Ruthenium-doped crystals: calculated maximum atomic spin moment and distance to the site's neighbours

The values in this table were calculated, not taken from elsewhere: maximum atomic spin moment and distance to the site's neighbours for 9 ruthenium-doped crystals, from PBE runs in VASP.

```
crystal   crystal structure                                                               defect  max. spin moment of an atom (μB)  mean distance to neighbours (Å)
KNbO3                   R3m                                           Ru-doped, cell of 35 atoms                               1.7                           1.9079
Fe                     Fmmm  Ru-doped, −1.2% biaxial strain in the (110) plane, cell of 32 atoms                               1.8                           2.5142
Ni                      fcc                                           Ru-doped, cell of 27 atoms                               1.1                           2.5101
K2BiSbO6                 R3                                           Ru-doped, cell of 40 atoms                               0.6                           1.9504
TiIrO4                 Cmmm                                           Ru-doped, cell of 24 atoms                               0.9                           1.9827
CoSi              CsCl type                                           Ru-doped, cell of 32 atoms                               0.7                           2.4784
ScFeGe                P-62m                                           Ru-doped, cell of 27 atoms                               2.2                           2.6284
GaCo              CsCl type                                           Ru-doped, cell of 32 atoms                               1.5                           2.5310
LuFe2           cubic Laves                                           Ru-doped, cell of 24 atoms                               1.9                           2.5826
```

Of all the crystals in the table, Ru-doped ScFeGe came out with the largest distance to the site's neighbours, 2.6284 Å, while Ru-doped KNbO3 came out with the smallest distance to the site's neighbours, 1.9079 Å. Crystals with a larger maximum atomic spin moment mostly had a larger distance to the site's neighbours as well. Ru-doped KNbO3 and Ru-doped CoSi did not fit this. The maximum atomic spin moment of Ru-doped KNbO3 was larger (1.7 μB against 0.7 μB), but its distance to the site's neighbours was smaller, 1.9079 Å against 2.4784 Å. Averaged over the 3 crystals that contain oxygen, the distance to the site's neighbours was 1.9470 Å. For the others the mean was 2.5408 Å.